**Minimum optical phonon frequency, shear modulus and elastic constant C44 of crystals of space group R3m from calculation**

We calculated the minimum optical phonon frequency, shear modulus and elastic constant C44 of 9 crystals of space group R3m with PET-MAD-S 1.6, using UPET, and collect the results in the table below.

```
crystal    min. optical phonon at Γ (cm⁻¹)  shear modulus (GPa)  C44 (GPa)
Tl3SbTe3                                20                 5.10        5.5
CdHgTeSe                                25                12.35       11.6
Ga3In2Sb5                               28                24.94       21.8
In3Au2Pd                                30                 5.14        5.1
Al7As6P                                 42                40.56       35.6
Ga3Pt2Sn                                42                16.91       17.0
In2AsP                                  48                26.40       23.0
MgSnAsP                                 51                21.14       19.7
Al4AsP2N                                75                46.10       46.9
```

A higher elastic constant C44 is, for most of the crystals, accompanied by a higher shear modulus. This trend is not without exceptions. Tl3SbTe3 has a higher elastic constant C44 than In3Au2Pd (5.5 GPa against 5.1 GPa), yet its shear modulus is lower (5.10 GPa against 5.14 GPa).